The table lists the mean nearest-neighbour distance and density of 9 crystals that contain niobium, which I calculated with RPBE in SIESTA. Only the mean atomic mass is not a calculated quantity here, since it follows from the formula.

| crystal | mean nearest-neighbour distance (Å) | density (g/cm³) | mean atomic mass (u) |
|---|---|---|---|
| NbCoIrRu (Pmmm) | 2.71 | 12.9 | 111 |
| ZrNbSi2 (Pmmm) | 2.69 | 5.8 | 60 |
| TaNbAsP (Pmm2) | 2.58 | 9.2 | 95 |
| HfNbCl6 (Fm-3m) | 2.47 | 3.3 | 61 |
| TaNbC (P3m1) | 2.20 | 11.1 | 95 |
| HfNbO4 (P-4m2) | 2.06 | 8.2 | 56 |
| KNaNb2O6 (R3) | 2.06 | 4.2 | 34 |
| TaNbO4 (P2_1/c) | 2.04 | 7.7 | 56 |
| TaNbO5 (Pmn2_1) | 1.88 | 5.8 | 51 |

The mean nearest-neighbour distance ranges from 1.88 Å for TaNbO5 to 2.71 Å for NbCoIrRu. In general, where the mean atomic mass is higher, the mean nearest-neighbour distance tends to be larger too. An exception to this tendency: TaNbC has a mean atomic mass of 95 u, above the 60 u of ZrNbSi2, but its mean nearest-neighbour distance (2.20 Å) is smaller than that of ZrNbSi2 (2.69 Å). RPBE usually gives volumes slightly larger than measured ones, and so densities that are slightly too low.